We calculated net spin moment per atom, volume per atom and density for 8 crystals of three elements. The method was rSCAN and the program was GPAW 26.7.0. The results are collected in the table below. One column needs no calculation at all. The mean atomic mass comes straight from the chemical formula.

| crystal | structure | net moment per atom (μB) | volume per atom (Å³) | mean atomic mass (u) | density (g/cm³) |
|---|---|---|---|---|---|
| NiRh2Sn | Heusler | 0.3 | 14.561 | 96 | 10.9 |
| MnRh2Sn | Heusler | 1.3 | 15.394 | 95 | 10.2 |
| NbMnRu2 | Heusler | 1.1 | 14.742 | 87 | 9.9 |
| InCoNi | P3m1 | 0.0 | 14.619 | 77 | 8.8 |
| NiMoSi | half-Heusler | 0.6 | 14.430 | 61 | 7.0 |
| Mn2SeS | P3m1 | 2.5 | 24.147 | 55 | 3.8 |
| VNiSi | half-Heusler | 0.3 | 13.485 | 46 | 5.7 |
| TiSnH6 | Fm-3m | 0.2 | 12.943 | 22 | 2.8 |

The net spin moment per atom is largest for Mn2SeS (2.5 μB) and smallest for InCoNi (0.0 μB). Sorting the rows by volume per atom reveals a pattern. Crystals whose volume per atom is larger tend to have a net spin moment per atom that is larger, though not in every case. Not every pair fits. Compare InCoNi (volume per atom 14.619 Å³, net spin moment per atom 0.0 μB) with VNiSi (volume per atom 13.485 Å³, net spin moment per atom 0.3 μB). The volume per atom is larger for InCoNi, and yet the net spin moment per atom is smaller. Although NbMnRu2 and InCoNi agree closely in volume per atom (14.742 Å³ against 14.619 Å³), they differ clearly in net spin moment per atom. The values are 1.1 μB and 0.0 μB.